We calculated the formation energy, band gap and density of 10 crystals that contain arsenic with r2SCAN, using VASP 6.6.1, and the results are collected in the following table.

| crystal | structure | formation energy (eV/atom) | band gap (eV) | density (g/cm³) |
|---|---|---|---|---|
| Zr2SbAs3S12 | Pm | -0.56 | 1.22 | 2.896 |
| AlIn7As8 | Pmm2 | -0.41 | 0.33 | 5.356 |
| AlIn6As6P | Cm | -0.42 | 0.46 | 5.225 |
| Al2Ga5As4P3 | R3m | -0.53 | 1.50 | 4.347 |
| CsAsCl4 | Cmmm | -1.16 | 2.20 | 2.770 |
| ZnAuAs | half-Heusler | 0.08 | 0.00 | 9.627 |
| Al3Ga2AsN4 | Imm2 | -0.84 | 0.00 | 4.580 |
| Al3GaIn2As6 | Cm | -0.50 | 1.18 | 4.671 |
| Al2Ga5Sb3As4 | R3m | -0.35 | 0.00 | 4.974 |
| Sr4Pd8BiSbAs4P2 | I4mm | -0.80 | 0.00 | 7.639 |

The data indicate an inverse tendency: where the band gap is larger, the density is mostly lower. Not all crystals follow this pattern. The band gap is larger for AlIn6As6P (0.46 eV) than for Al3Ga2AsN4 (0.00 eV), whereas the density of AlIn6As6P (5.225 g/cm³) is higher than that of Al3Ga2AsN4 (4.580 g/cm³).